This data set lists the ionisation energy and minimum direct gap of 9 films with (010) faces, all calculated with PBEsol in Quantum ESPRESSO.

| crystal | crystal structure | film | ionisation energy (eV) | minimum direct gap (eV) |
|---|---|---|---|---|
| LaBO3(010) | Pnma | 5.1 Å | 6.26 | 3.6 |
| ZnCd3Se2S2(010) | Cm | 4.1 Å | 6.04 | 2.4 |
| GaAlN2(010) | Cm | 6.3 Å | 5.95 | 2.3 |
| Zr3Si3Br2N6F4(010) | – | 7 Å, Br at the surface | 5.81 | 2.8 |
| AlGaInP3(010) | Cm | 3.9 Å | 5.67 | 2.0 |
| AlGa3As2P2(010) | Cm | 3.9 Å | 5.50 | 1.9 |
| CuAgS(010) | Pnma | 4.0 Å | 5.38 | 2.4 |
| SiGeSn(010) | Cm | 8.3 Å, H-capped | 4.60 | 1.2 |
| ScInN2(010) | C2/m | 6.5 Å | 4.40 | 0.3 |

Of all crystals in the table, LaBO3(010) has the largest minimum direct gap (3.6 eV) and ScInN2(010) the smallest (0.3 eV). In most cases, a crystal whose minimum direct gap is larger also has an ionisation energy that is higher, although there are exceptions. CuAgS(010) and AlGaInP3(010) go against this tendency. The minimum direct gap of CuAgS(010) (2.4 eV) is larger than that of AlGaInP3(010) (2.0 eV), yet its ionisation energy (5.38 eV) is lower than the ionisation energy of AlGaInP3(010) (5.67 eV).